Table of density, volume per atom and band gap for crystals that contain selenium

10 crystals that contain selenium listed. Their density, volume per atom and band gap were calculated with RPBE, run in SIESTA 5.4.2. Not computed: mean atomic mass. It is fixed by the formula.

```
crystal        structure  density (g/cm³)  volume per atom (Å³)  mean atomic mass (u)  band gap (eV)
CuSeO4              Cmcm              4.3                  13.2                 34.42          0.000
MgSeO4              Cmcm              3.4                  13.4                 27.88          2.221
Zn2SeS             P-4m2              4.5                  22.5                 60.45          1.717
Mg2GeSe3           P-3m1              4.3                  22.9                 59.69          1.149
Mg2Zn2SeS3            Pm              3.1                  23.4                 44.32          2.158
Cd7Se5S2            Immm              6.2                  23.8                 88.99          0.000
Mg5TeSe2S2           R3m              2.8                  28.2                 47.12          1.454
ZnCd5Se5S             Pm              5.1                  28.9                 87.86          0.699
Cd3Pb3Te3Se2S         Cm              7.0                  30.2                127.64          0.346
Nb2Se5            I4/mmm              3.3                  41.9                 82.95          0.000
```

Most crystals here follow one pattern. The higher the mean atomic mass, the larger the volume per atom. A few break it. Zn2SeS is an exception with respect to Mg2Zn2SeS3. Its mean atomic mass is higher (60.45 u against 44.32 u), but its volume per atom is smaller (22.5 Å³ against 23.4 Å³). Cd7Se5S2 also goes against the trend when compared with Nb2Se5. Its mean atomic mass is higher (88.99 u vs. 82.95 u). Yet its volume per atom is smaller (23.8 Å³ vs. 41.9 Å³). The volume per atom of Nb2Se5 is the largest here, 41.9 Å³. That of CuSeO4 is the smallest, 13.2 Å³.